# Comparison of crystals that contain antimony by calculated Young's modulus, minimum optical phonon frequency and maximum zone-centre phonon frequency without LO shift

Calculations with MACE-MPA-0 in MACE were carried out for 13 crystals that contain antimony. The resulting Young's modulus, minimum optical phonon frequency and maximum zone-centre phonon frequency without LO shift are summarized in the table.

```
crystal        structure  Young's modulus (GPa)  min. optical phonon at Γ (cm⁻¹)  max. phonon at Γ, no LO shift (cm⁻¹)
LaRu2SbO6             R3                   96.5                               88                                 489.1
Al3In2Sb4As          R3m                   54.9                               28                                 292.8
AlIn3SbP3            R3m                   71.6                               58                                 363.2
In3Au3Sb2           Pmm2                   22.8                               10                                 154.8
Ga12BiSb4AsP6         Cm                   69.9                               52                                 336.3
Al3Sb2As            P3m1                   68.3                               50                                 322.7
AlB2Sb2As           P3m1                  106.2                               66                                 458.2
Al2Ga3SbAs4          R3m                   77.8                               38                                 333.5
Sc5CoSb3        P6_3/mcm                   89.1                               28                                 215.8
AlGa2In3Sb6           Cm                   54.8                               38                                 282.5
Sr4RhSbO8           C2/m                  145.8                               74                                 669.5
Ga4BiSb3            Pmm2                   58.9                               44                                 197.3
Mn2AlSb             P2_1                  125.5                               92                                 297.6
```

The Young's modulus is highest for Sr4RhSbO8 (145.8 GPa) and lowest for In3Au3Sb2 (22.8 GPa). Crystals with a higher Young's modulus tend to have a higher minimum optical phonon frequency as well. One deviation is seen for Sc5CoSb3 compared with Al3Sb2As: the Young's modulus is higher for Sc5CoSb3 (89.1 GPa) than for Al3Sb2As (68.3 GPa), whereas the minimum optical phonon frequency of Sc5CoSb3 (28 cm⁻¹) is lower than that of Al3Sb2As (50 cm⁻¹). The 4 crystals that contain indium have a mean Young's modulus of 51.0 GPa, compared with 93.1 GPa for the remaining crystals.